# A table of minimum direct gaps for crystals that contain strontium

The table below lists the minimum direct gaps of 9 crystals that contain strontium, calculated with PBEsol in ABINIT 10.8.3. The formula alone determines the mean atomic mass, so that column is not a result of the calculations.

| crystal | structure | mean atomic mass (u) | minimum direct gap (eV) |
|---|---|---|---|
| SrZrO3 | Imma | 45.4 | 3.665 |
| BaSr2Ti3O9 | P-3m1 | 40.0 | 2.089 |
| SrPb2P2O8 | R-3m | 53.2 | 3.959 |
| Sr2MgWO6 | I4/m | 47.9 | 3.062 |
| Sr4PtO6 | R-3c | 58.3 | 2.177 |
| SrCaO2 | P4/mmm | 39.9 | 0.964 |
| SrSnO3 | cubic perovskite | 50.9 | 2.101 |
| SrMg2Bi2 | P-3m1 | 110.8 | 0.506 |
| SrSnO2 | P2_1/m | 59.6 | 1.893 |

Start with the extremes: the minimum direct gap is largest for SrPb2P2O8, at 3.959 eV, and smallest for SrMg2Bi2, at 0.506 eV. There is no clear tendency between minimum direct gap and mean atomic mass among these crystals.